# Point defects in crystals that contain tantalum compared by change in volume per atom, distance to the site's neighbours and gap between filled and empty levels

We report here the change in volume per atom, distance to the site's neighbours and gap between filled and empty levels of 12 point defects in crystals that contain tantalum. Each value comes from an HSE06 calculation run in the unnamed code.

```
crystal     crystal structure                      defect  change in volume (%)  mean distance to neighbours (Å)  gap between filled and empty levels (eV)
YTaO4                    P2/c                    6.25% Se                 13.48                             2.48                                     4.492
Sr2TaAlO6               Fm-3m  Se-doped, cell of 40 atoms                  7.33                             2.41                                     4.620
Ca2Ta2O7                Fd-3m  Se-doped, cell of 44 atoms                  3.49                             2.43                                     3.031
Ta2O5                    Cmmm                      25% Bi                  3.37                             2.06                                     2.659
TaAs                   I4_1md  Bi-doped, cell of 36 atoms                  1.68                             2.74                                     0.000
Ba3SrTa2O9             P6_3/m   S-doped, cell of 30 atoms                  1.67                             2.66                                     4.293
Ba5Ta4O15               P-3m1  Cs-doped, cell of 24 atoms                  1.02                             2.91                                     0.000
GdTaO4                   C2/c   N-doped, cell of 24 atoms                  0.94                             1.94                                     2.359
Ba2LaTaO6                 R-3   F-doped, cell of 30 atoms                  0.89                             2.29                                     0.000
Ta3S5                      P1                       5% Cl                  0.19                             2.53                                     0.000
LiTaO3                    R3c                    12.5% Ga                 -0.23                             1.97                                     1.540
TaNO                     C2/m  Ir-doped, cell of 36 atoms                 -0.47                             2.00                                     1.674
```

When the crystals are compared pairwise, the one with the larger gap between filled and empty levels mostly has the larger change in volume per atom too. Against this trend, Ir-doped TaNO has a larger gap between filled and empty levels than Bi-doped TaAs (1.674 eV versus 0.000 eV), and still the change in volume per atom of Ir-doped TaNO is smaller: -0.47 % against 1.68 %. A further exception appears for LiTaO3 with 12.5% Ga and Cs-doped Ba5Ta4O15. Here LiTaO3 with 12.5% Ga has a larger gap between filled and empty levels, 1.540 eV compared with 0.000 eV, but a change in volume per atom that is smaller, -0.23 % compared with 1.02 %. Among these crystals, YTaO4 with 6.25% Se has the largest change in volume per atom (13.48 %), while Ir-doped TaNO has the smallest (-0.47 %).